This memo reports the maximum shift of a host atom, defect formation energy and outward shift of the neighbours of 8 point defects in crystals that contain titanium. All values were calculated with SevenNet-0 using SevenNet 0.13.0.

```
crystal     crystal structure                                                                        defect  max. shift of a host atom (Å)  defect formation energy (eV)  mean outward shift of neighbours (Å)
HfTiCo2Sb2                R3m                             Hf-on-Sb antisite (4-fold site), cell of 24 atoms                          0.075                          1.59                                 -0.01
TiTaAl2                  Amm2                                    Ta vacancy (site 3 of 3), cell of 23 atoms                          0.097                          1.67                                 -0.04
TiSi                     Pnma                                                  Ti vacancy, cell of 31 atoms                          0.132                          1.02                                 -0.08
Zr2HfTi3N6                 Cm                                    Zr vacancy (site 2 of 2), cell of 35 atoms                          0.134                          3.18                                  0.06
HfTi3O8                    Pm                                     O vacancy (site 5 of 8), cell of 23 atoms                          0.180                          6.40                                  0.04
Zr3TiO8                 I-42m                                     O vacancy (3-fold site), cell of 23 atoms                          0.331                          5.77                                  0.07
BaSrTi2O6                I4mm                                                  Ti vacancy, cell of 29 atoms                          0.354                         14.04                                  0.15
Ti2SiGe                  C2/m  Si-on-Ge antisite, +2.4% biaxial strain in the (001) plane, cell of 36 atoms                          0.694                         -1.27                                 -0.11
```

In general, crystals with a higher defect formation energy also have a larger outward shift of the neighbours, although the relation is not strict. This does not hold for the Ta vacancy in TiTaAl2 and the Hf-on-Sb antisite in HfTiCo2Sb2. The defect formation energy is 1.67 eV for the Ta vacancy in TiTaAl2 and 1.59 eV for the Hf-on-Sb antisite in HfTiCo2Sb2, whereas the outward shift of the neighbours is -0.04 Å for the Ta vacancy in TiTaAl2 and -0.01 Å for the Hf-on-Sb antisite in HfTiCo2Sb2, so that the outward shift of the neighbours of the Ta vacancy in TiTaAl2 is smaller.

The outward shift of the neighbours ranges from -0.11 Å for the Si-on-Ge antisite in Ti2SiGe to 0.15 Å for the Ti vacancy in BaSrTi2O6. Averaged over the 3 crystals that contain oxygen, the outward shift of the neighbours is 0.09 Å. For the others, the average is -0.04 Å. All defects considered are neutral. Their energies are given for atoms exchanged with the pure elements.